Calculated volume per atom, effective electron mass and band gap for crystals that contain scandium

Below are volume per atom, effective electron mass and band gap for 8 crystals that contain scandium. Every value comes from PBE calculations done in CP2K 2026.2.

| crystal | structure | volume per atom (Å³) | electron mass (mₑ) | band gap (eV) |
|---|---|---|---|---|
| ScFeO3 | R32 | 11.262 | 4.343 | 0.37 |
| LaScAl2O6 | R32 | 10.540 | 2.364 | 3.77 |
| La3ScO6 | Cm | 16.897 | 0.664 | 3.14 |
| YScSiGeO7 | P1 | 12.948 | 0.562 | 4.51 |
| YSc2InN4 | I4/mmm | 12.871 | 0.329 | 0.69 |
| Y2ScAl2N5 | R3m | 14.488 | 0.295 | 2.15 |
| ScInN2 | P-4m2 | 15.425 | 0.266 | 1.20 |
| Sc2InBN4 | P3m1 | 13.141 | 0.236 | 1.00 |

Of all entries, YScSiGeO7 comes out with the largest band gap (4.51 eV) and ScFeO3 with the smallest band gap (0.37 eV). For this set, band gap shows no obvious dependence on volume per atom. Similar volume per atom does not mean similar band gap here. YScSiGeO7 (12.948 Å³) and Sc2InBN4 (13.141 Å³) reach 4.51 eV and 1.00 eV respectively.

Compared with measured band gaps, those from PBE are usually smaller.